Using GPAW with r2SCAN, I calculated the mean nearest-neighbour distance and density of 9 crystals of space group Amm2, and these are the values.

| crystal | mean nearest-neighbour distance (Å) | density (g/cm³) |
|---|---|---|
| TiVB2 | 2.04 | 5.1 |
| MgZn3Te4 | 2.66 | 5.1 |
| ScPb2BiO6 | 2.12 | 8.7 |
| Mn3CrGa2 | 2.41 | 8.4 |
| Ga4SbAs2P | 2.44 | 5.1 |
| Al2In4B2Sb3As5 | 2.38 | 5.3 |
| Ta2NbVN4 | 2.17 | 11.3 |
| Ta2Ru3MoSi3 | 2.50 | 10.8 |
| ZnCd3TeSe3 | 2.58 | 5.6 |

There is no clear pattern connecting the density with the mean nearest-neighbour distance in these data.